# Calculated minimum direct gap, elastic constant C12, Young's modulus and volume per atom of crystals of two elements

The table below lists 14 crystals of two elements with their minimum direct gap, elastic constant C12, Young's modulus and volume per atom, all calculated with rev-vdW-DF2 in CP2K.

```
crystal              minimum direct gap (eV)  C12 (GPa)  Young's modulus (GPa)  volume per atom (Å³)
BP (zinc blende)                        3.48      73.68                 366.09                  11.7
SnC (zinc blende)                       1.14      77.16                 205.03                  16.7
CeO2 (fluorite)                         1.95      96.30                 174.21                  13.6
Sn3N4 (I-43d)                           0.40      80.22                 120.86                  15.4
AlAs (wurtzite)                         1.73      45.51                  98.02                  23.5
MoS2 (P6_3/mmc)                         1.66      56.63                  96.40                  18.0
Sb2S3 (R-3m)                            0.17      27.68                  65.52                  24.6
ZnTe (zinc blende)                      0.94      35.80                  54.03                  29.5
BaTe (rock salt)                        1.88       7.80                  44.46                  43.6
RbF (rock salt)                         5.59      10.98                  38.39                  22.8
CdTe (zinc blende)                      0.48      32.17                  32.54                  36.2
Rb2O (antifluorite)                     2.03       8.13                  25.94                  26.1
RbH (rock salt)                         2.85       3.92                  23.12                  26.7
HgCl (I4/mmm)                           2.73      18.26                  20.33                  27.9
```

Crystals with a higher Young's modulus tend to have a higher elastic constant C12 as well, though not in every case. The trend does not hold for BaTe and HgCl. The Young's modulus is 44.46 GPa for BaTe and 20.33 GPa for HgCl, while the elastic constant C12 is 7.80 GPa for BaTe, which is lower than the 18.26 GPa of HgCl.